Calculated values of ionisation energy, electron affinity, minimum direct gap and mean nearest-neighbour distance across single layers

The table below collects the ionisation energy, electron affinity, minimum direct gap and mean nearest-neighbour distance for 9 single layers. Every value comes from an RPBE+D3 calculation carried out in VASP.

| crystal | ionisation energy (eV) | electron affinity (eV) | minimum direct gap (eV) | mean nearest-neighbour distance (Å) |
|---|---|---|---|---|
| Al2PCl | 6.0 | 5.3 | 1.862 | 2.2628 |
| As2S3 | 5.5 | 4.5 | 1.263 | 2.3158 |
| Bi2Te3 | 5.3 | 4.3 | 1.318 | 3.1216 |
| LiBiCl4 | 7.5 | 4.5 | 3.216 | 2.7051 |
| BiSbTeSe2 | 5.6 | 4.7 | 1.239 | 2.9245 |
| BiSbTe3 | 5.1 | 4.3 | 1.093 | 3.0789 |
| AgBiCl4 | 6.6 | 4.6 | 2.029 | 2.7553 |
| As2Te3 | 4.7 | 4.1 | 0.719 | 2.7324 |
| As2Se3 | 5.1 | 4.4 | 0.918 | 2.5146 |

Of all entries, Al2PCl has the largest electron affinity, at 5.3 eV, while As2Te3 has the smallest electron affinity, at 4.1 eV. As a rule, though not without exceptions, the crystals whose ionisation energy is higher are also those whose electron affinity is larger.

One departure from this trend is LiBiCl4: its ionisation energy of 7.5 eV is higher than that of BiSbTeSe2 (5.6 eV), yet its electron affinity, 4.5 eV, is smaller than the 4.7 eV of BiSbTeSe2. Taken together, the 3 crystals in the table that contain chlorine reach a mean electron affinity of 4.8 eV, while the others average 4.4 eV.